Crystals with the half-Heusler structure: minimum optical phonon frequency, elastic constant C12 and lattice parameter a

This log entry collects the minimum optical phonon frequency, elastic constant C12 and lattice parameter a of 18 crystals with the half-Heusler structure, calculated at the SevenNet-l3i5 level in SevenNet 0.13.0.

```
crystal  min. optical phonon at Γ (cm⁻¹)  C12 (GPa)   a (Å)
AlGaCu                               161      76.61  5.7994
HfCoAs                                93     124.83  5.9645
NaLiSe                               181      14.78  6.4893
AlInAu                               120      75.26  6.3973
MnHgSi                               126     129.20  6.2629
VNiP                                 207     184.48  5.3907
CdPtSi                                90      84.92  6.1580
TaCoSi                               212     146.53  5.6586
ZrPtGe                               170     132.10  6.2104
HfNiGe                               156     105.08  5.8887
CuPtSb                               110     125.75  6.1130
RbNaSe                                95      12.12  7.5910
VNiSi                                283     239.03  5.4742
NbCoSi                               217     150.51  5.6648
VCoSi                                255     197.58  5.4477
CoPtSi                               173     152.14  5.5241
TiNiSi                               282     155.30  5.5585
TiCoSi                               265     158.82  5.5441
```

As a rule, though with exceptions, the elastic constant C12 is higher in crystals whose minimum optical phonon frequency is higher. An exception is NaLiSe against CuPtSb. Its minimum optical phonon frequency is higher (181 cm⁻¹ against 110 cm⁻¹), yet its elastic constant C12 is lower (14.78 GPa against 125.75 GPa). One more exception: AlGaCu has a higher minimum optical phonon frequency than HfCoAs (161 cm⁻¹ against 93 cm⁻¹), and yet its elastic constant C12 of 76.61 GPa is lower than HfCoAs's 124.83 GPa. Looking down the minimum optical phonon frequency column, the values run from 90 cm⁻¹ for CdPtSi to 283 cm⁻¹ for VNiSi. Among the 3 crystals that contain vanadium, the mean minimum optical phonon frequency comes to 248 cm⁻¹, while the others have a mean of 163 cm⁻¹. Replacing one element by the next one down its group lowers the minimum optical phonon frequency every time: VCoSi 255 cm⁻¹, NbCoSi 217 cm⁻¹, TaCoSi 212 cm⁻¹.